**Computed minimum direct gaps: crystals of space group Cm**

HSE06 calculations in the unnamed plane-wave code give the minimum direct gaps shown below for 19 crystals of space group Cm. These calculations use structures relaxed with PBEsol. The column of mean atomic mass needs no calculation, since the formula fixes it.

```json
[
  {"crystal": "ZnCd3HgSe5", "minimum direct gap (eV)": 1.2, "mean atomic mass (u)": 99.8},
  {"crystal": "Al2In3SbAs4", "minimum direct gap (eV)": 1.1, "mean atomic mass (u)": 82.0},
  {"crystal": "Al2In4Sb3P3", "minimum direct gap (eV)": 0.8, "mean atomic mass (u)": 81.0},
  {"crystal": "AlGa3In2As6", "minimum direct gap (eV)": 1.0, "mean atomic mass (u)": 76.3},
  {"crystal": "AlIn5As2P4", "minimum direct gap (eV)": 1.5, "mean atomic mass (u)": 72.9},
  {"crystal": "Ga3SbAsP", "minimum direct gap (eV)": 1.3, "mean atomic mass (u)": 72.8},
  {"crystal": "Al2In3SbP4", "minimum direct gap (eV)": 1.6, "mean atomic mass (u)": 64.4},
  {"crystal": "LaScTa2O8", "minimum direct gap (eV)": 5.3, "mean atomic mass (u)": 56.1},
  {"crystal": "AlGa3As2P2", "minimum direct gap (eV)": 2.1, "mean atomic mass (u)": 56.0},
  {"crystal": "SiGe", "minimum direct gap (eV)": 1.6, "mean atomic mass (u)": 50.4},
  {"crystal": "AlBAs2", "minimum direct gap (eV)": 1.5, "mean atomic mass (u)": 46.9},
  {"crystal": "Y3ScGa2N6", "minimum direct gap (eV)": 2.9, "mean atomic mass (u)": 44.6},
  {"crystal": "Sc3GaP4", "minimum direct gap (eV)": 2.2, "mean atomic mass (u)": 41.1},
  {"crystal": "Si7Sn", "minimum direct gap (eV)": 1.0, "mean atomic mass (u)": 39.4},
  {"crystal": "YSc4InN6", "minimum direct gap (eV)": 1.9, "mean atomic mass (u)": 39.0},
  {"crystal": "YAlGa2O6", "minimum direct gap (eV)": 4.8, "mean atomic mass (u)": 35.1},
  {"crystal": "Si7Ge", "minimum direct gap (eV)": 1.5, "mean atomic mass (u)": 33.7},
  {"crystal": "Sc2SiGeO7", "minimum direct gap (eV)": 6.7, "mean atomic mass (u)": 27.5},
  {"crystal": "Sc2TiSiO7", "minimum direct gap (eV)": 6.0, "mean atomic mass (u)": 25.3}
]
```

Where the mean atomic mass is higher, the minimum direct gap is usually smaller. One case against the tendency is LaScTa2O8 versus Si7Ge: mean atomic mass 56.1 u against 33.7 u, but minimum direct gap 5.3 eV against 1.5 eV, so the minimum direct gap of LaScTa2O8 is larger. The minimum direct gap spans from 0.8 eV for Al2In4Sb3P3 to 6.7 eV for Sc2SiGeO7. Crystals that contain oxygen (4 in all) average 5.7 eV in minimum direct gap, against 1.5 eV for the remaining ones.